**Table: mean nearest-neighbour distance and Fermi velocity of crystals of space group P4/mmm**

The following table covers 12 crystals of space group P4/mmm. It shows their calculated mean nearest-neighbour distance and Fermi velocity, obtained with rev-vdW-DF2 in VASP.

| crystal | mean nearest-neighbour distance (Å) | mean Fermi velocity (×10⁵ m/s) |
|---|---|---|
| CrCdO2 | 2.088 | 2.353 |
| Ga2PN | 2.382 | 5.295 |
| CdCoO2 | 2.039 | 2.454 |
| InAg2Au | 2.919 | 11.821 |
| Nb2AgRu | 2.762 | 3.896 |
| TiNbN2 | 2.172 | 7.911 |
| ZrNbN2 | 2.253 | 8.292 |
| KGaO2 | 2.138 | 3.000 |
| CoNi | 2.438 | 3.284 |
| InCu2Au | 2.750 | 11.527 |
| Hg2Pt | 2.816 | 8.874 |
| HfNbN2 | 2.238 | 8.359 |

The highest Fermi velocity in this set belongs to InAg2Au, and the lowest Fermi velocity belongs to CrCdO2. Their values are 11.821 ×10⁵ m/s and 2.353 ×10⁵ m/s. The Fermi velocity and the mean nearest-neighbour distance tend to move together. A crystal with a higher Fermi velocity usually has a larger mean nearest-neighbour distance as well. The tendency does not hold everywhere. Take HfNbN2 and Nb2AgRu. The Fermi velocity of HfNbN2 is 8.359 ×10⁵ m/s and that of Nb2AgRu is 3.896 ×10⁵ m/s, so HfNbN2 has the higher Fermi velocity. Even so, the mean nearest-neighbour distance of HfNbN2 is smaller than that of Nb2AgRu, 2.238 Å compared with 2.762 Å. Down the group, the Fermi velocity increases at every step: TiNbN2 7.911 ×10⁵ m/s, ZrNbN2 8.292 ×10⁵ m/s, HfNbN2 8.359 ×10⁵ m/s.